The table gives calculated values for 10 crystals of space group Cmmm that contain nickel. It shows the mean nearest-neighbour distance, density of states near the Fermi level and density. We used PBEsol in VASP 6.6.1 for all of them.

| crystal | mean nearest-neighbour distance (Å) | DOS within 0.2 eV of the Fermi level (states/eV per atom) | density (g/cm³) |
|---|---|---|---|
| Mg4Ni3Ag | 2.6540 | 0.467 | 5.40 |
| Fe3Ni | 2.4091 | 1.113 | 8.65 |
| YZnNi4 | 2.4667 | 0.663 | 7.96 |
| Mn2Ni5Pt | 2.4881 | 1.050 | 10.84 |
| Al4CoNiIr2 | 2.5023 | 0.407 | 10.15 |
| Fe3Ni2Pt | 2.4964 | 0.625 | 11.37 |
| YCoNi4 | 2.4456 | 1.168 | 8.11 |
| Fe4Co2NiPt | 2.4638 | 1.060 | 10.73 |
| Al4NiAgIr2 | 2.5680 | 0.321 | 10.09 |
| BaNi3O4 | 1.9677 | 0.669 | 5.49 |

The highest density belongs to Fe3Ni2Pt, with 11.37 g/cm³. The lowest density belongs to Mg4Ni3Ag, with 5.40 g/cm³. Looking at the density and the mean nearest-neighbour distance together, we find no clear relation between them.